This table covers 8 crystals that contain silicon. Their maximum zone-centre phonon frequency without LO shift, elastic constant C11 and minimum optical phonon frequency were obtained from calculations with optB88-vdW in VASP 6.6.1.

```
crystal      structure  max. phonon at Γ, no LO shift (cm⁻¹)  C11 (GPa)  min. optical phonon at Γ (cm⁻¹)
SiC           wurtzite                                 815.7     497.02                              261
TiPtSi    half-Heusler                                 280.7     222.75                              247
MnAlCoSi         F-43m                                 359.3     343.53                              234
TaNiSi    half-Heusler                                 293.1     270.22                              226
ZrPtSi    half-Heusler                                 253.2     216.92                              204
WSiGe             I4mm                                 352.9     346.21                              169
SiGe          wurtzite                                 396.0     157.63                               68
SiSn          wurtzite                                 334.9     109.67                               46
```

A higher elastic constant C11 tends to go with a higher minimum optical phonon frequency, although not in every case. Take WSiGe and TiPtSi. The elastic constant C11 of WSiGe is higher, 346.21 GPa against 222.75 GPa, but its minimum optical phonon frequency, 169 cm⁻¹, is lower than that of TiPtSi, 247 cm⁻¹. Among the crystals listed, SiC has the highest elastic constant C11, at 497.02 GPa, and SiSn the lowest elastic constant C11, at 109.67 GPa.